**Effective electron mass, density, formation energy and volume per atom of crystals that contain oxygen**

We now look at 8 crystals that contain oxygen. Their effective electron mass, density, formation energy and volume per atom, as given below, come from LDA calculations carried out in VASP.

\begin{tabular}{lrrrrr}
\hline
crystal & structure & electron mass (mₑ) & density (g/cm³) & formation energy (eV/atom) & volume per atom (Å³) \\
\hline
ZrHf3O8 & P-4m2 & 0.9 & 9.86 & -3.9564 & 10.59 \\
CaHfO3 & Pnma & 0.8 & 7.28 & -3.8321 & 12.16 \\
LuTaSi2O8 & I-4m2 & 1.7 & 7.04 & -3.3797 & 10.61 \\
BaHf2PbO6 & Amm2 & 1.0 & 9.57 & -3.3711 & 13.84 \\
Ba2ZrPbO6 & Fm-3m & 0.4 & 7.55 & -2.9200 & 14.72 \\
Sc2GaInO6 & P-3m1 & 0.3 & 5.19 & -2.8366 & 11.85 \\
Mg3Zn5O8 & Pm & 0.2 & 4.78 & -2.2005 & 11.46 \\
KCdCO3F & P-6m2 & 0.4 & 4.12 & -1.9805 & 13.27 \\
\hline
\end{tabular}

There is a general tendency for the effective electron mass to be smaller in crystals whose formation energy is higher. An exception appears with LuTaSi2O8 and ZrHf3O8. The effective electron mass of LuTaSi2O8 is larger (1.7 mₑ, against 0.9 mₑ for ZrHf3O8), even though LuTaSi2O8 has the higher formation energy (-3.3797 eV/atom, against -3.9564 eV/atom). Among these crystals, LuTaSi2O8 has the largest effective electron mass, at 1.7 mₑ, and Mg3Zn5O8 the smallest effective electron mass, at 0.2 mₑ. LuTaSi2O8 and BaHf2PbO6 have nearly the same formation energy (-3.3797 eV/atom and -3.3711 eV/atom), yet their values of effective electron mass differ clearly: 1.7 mₑ against 1.0 mₑ.